### Crystals that contain nitrogen and their mean nearest-neighbour distance, minimum direct gap and density

The following table gives mean nearest-neighbour distance, minimum direct gap and density for 18 crystals that contain nitrogen. Each value is a calculated one. The method is rev-vdW-DF2, and the program is CP2K.

| crystal | mean nearest-neighbour distance (Å) | minimum direct gap (eV) | density (g/cm³) |
|---|---|---|---|
| ZnSnN2 (Pna2_1) | 2.070 | 0.19 | 6.3 |
| InBN2 (R3m) | 1.752 | 0.33 | 5.9 |
| Sc2GaN3 (I4/mmm) | 2.176 | 0.49 | 5.1 |
| CaInH2N (P-6m2) | 2.197 | 0.55 | 2.9 |
| NbN (I4_1md) | 2.229 | 0.65 | 8.1 |
| ScAlN2 (P4/mmm) | 2.158 | 0.70 | 4.1 |
| YAl5N6 (P-3m1) | 2.090 | 1.26 | 4.5 |
| GaN (zinc blende) | 1.972 | 1.42 | 5.9 |
| InBN2 (I-42d) | 1.765 | 1.79 | 6.5 |
| YAl2N3 (Immm) | 2.079 | 1.94 | 4.7 |
| CdCN2 (R-3m) | 1.530 | 2.25 | 4.7 |
| GaAlN2 (R3m) | 1.913 | 2.48 | 4.6 |
| AlBN2 (P-62m) | 1.558 | 2.68 | 2.4 |
| Al2GaN3 (I4/mmm) | 2.037 | 3.15 | 5.2 |
| ScAlN2 (P3m1) | 1.948 | 3.20 | 3.3 |
| AlBN2 (R3m) | 1.651 | 4.06 | 3.3 |
| NaN3 (C2/m) | 1.506 | 4.37 | 1.9 |
| LiCSN (R3m) | 1.485 | 4.73 | 1.3 |

In this table, the mean nearest-neighbour distance of NbN is the largest, at 2.229 Å. That of LiCSN is the smallest, at 1.485 Å. There is an inverse trend between the minimum direct gap and the mean nearest-neighbour distance. Crystals with a larger minimum direct gap mostly show a smaller mean nearest-neighbour distance. An exception is YAl2N3. Its minimum direct gap of 1.94 eV is larger than the 0.33 eV of InBN2 (R3m). Its mean nearest-neighbour distance of 2.079 Å is larger than the 1.752 Å of InBN2 (R3m).